# Density of states near the Fermi level, volume per atom and density of crystals that contain gallium

For 8 crystals that contain gallium we calculated the density of states near the Fermi level, volume per atom and density with optB88-vdW, using CP2K. The results are collected in the table below. The mean atomic mass in the table is not a calculated result. It follows directly from the formula.

| crystal | structure | mean atomic mass (u) | DOS within 0.2 eV of the Fermi level (states/eV per atom) | volume per atom (Å³) | density (g/cm³) |
|---|---|---|---|---|---|
| AlGaAsN | P3m1 | 46.4 | 0.1 | 17.2 | 4.475 |
| GaS | rock salt | 50.9 | 0.5 | 18.6 | 4.533 |
| GaP | WC type | 50.3 | 0.4 | 18.4 | 4.539 |
| CaGa2 | P6_3/mmc | 59.8 | 0.1 | 21.7 | 4.584 |
| Ga2Ge2Te5 | Cm | 102.5 | 0.4 | 29.8 | 5.721 |
| Ga2Ge2Te5 | P-3m1 | 102.5 | 0.4 | 28.5 | 5.969 |
| GaBSbN | R3m | 54.1 | 0.2 | 14.9 | 6.031 |
| GaAuPd2Sn | P3m1 | 119.6 | 0.5 | 19.5 | 10.176 |

The table shows a positive tendency between mean atomic mass and density. A higher mean atomic mass mostly comes with a higher density. When Ga2Ge2Te5 (Cm) and GaBSbN are compared, the tendency is reversed: Ga2Ge2Te5 (Cm) has the higher mean atomic mass, 102.5 u against 54.1 u, yet its density is lower, 5.721 g/cm³ against 6.031 g/cm³. Density equals mean atomic mass divided by volume per atom. The atoms of Ga2Ge2Te5 (Cm) are heavier than those of GaBSbN, but they occupy 29.8 Å³ each against 14.9 Å³. The larger volume is enough to make Ga2Ge2Te5 (Cm) the less dense crystal. Of the crystals listed, GaAuPd2Sn has the highest density (10.176 g/cm³) and AlGaAsN has the lowest density (4.475 g/cm³).

Keep in mind that these calculations say nothing about whether every crystal listed can actually be made. Some are known only on paper.